### Survey of outward shift of the neighbours, maximum shift of a host atom and defect formation energy in carbon vacancies in crystals that contain carbon

We ran MACE-MPA-0 calculations in MACE for 12 carbon vacancies in crystals that contain carbon. The table gives the resulting outward shift of the neighbours, maximum shift of a host atom and defect formation energy for each of them.

| crystal | crystal structure | defect | mean outward shift of neighbours (Å) | max. shift of a host atom (Å) | defect formation energy (eV) |
|---|---|---|---|---|---|
| Hf3MoC4 | R-3m | C vacancy (next to 3 Hf and 3 Mo), cell of 31 atoms | 0.094 | 0.1 | 0.1 |
| WC | WC type | C vacancy, −3% biaxial strain in the (0001) plane, cell of 35 atoms | 0.001 | 0.0 | 1.6 |
| TiAlWC | R3m | C vacancy, cell of 27 atoms | -0.034 | 0.1 | 2.1 |
| TaVC2 | P4/mmm | C vacancy (next to 4 Ta and 2 V), cell of 31 atoms | 0.083 | 0.1 | 0.0 |
| In2TeC | R3m | C vacancy, cell of 27 atoms | 0.329 | 0.6 | -2.3 |
| Ge5C | P-62m | C vacancy, cell of 35 atoms | 0.461 | 0.5 | 0.0 |
| SiC | zinc blende | C vacancy, cell of 53 atoms | -0.058 | 0.1 | 3.2 |
| Ti4Mo4C5 | Cm | C vacancy (site 1 of 4), cell of 25 atoms | 0.034 | 0.1 | 1.6 |
| Ta2C | CdI2 type | C vacancy, cell of 26 atoms | 0.034 | 0.0 | 0.7 |
| TaSi4C5 | R3m | C vacancy (site 2 of 5), cell of 39 atoms | -0.103 | 0.1 | 1.2 |
| Ti2C | Fd-3m | C vacancy, cell of 23 atoms | 0.037 | 0.1 | 2.6 |
| TiC | rock salt | C vacancy, cell of 31 atoms | 0.111 | 0.1 | -1.1 |

The C vacancy in Ge5C stands out with the largest outward shift of the neighbours in the table (0.461 Å), and the C vacancy in TaSi4C5 has the smallest outward shift of the neighbours (-0.103 Å). Sorting the table by defect formation energy shows that the outward shift of the neighbours mostly goes the other way, so a higher defect formation energy tends to go with a smaller outward shift of the neighbours. Compare the C vacancy in Ti2C with the C vacancy in TaSi4C5: the defect formation energy is higher for the C vacancy in Ti2C (2.6 eV against 1.2 eV), while the outward shift of the neighbours is larger (0.037 Å against -0.103 Å).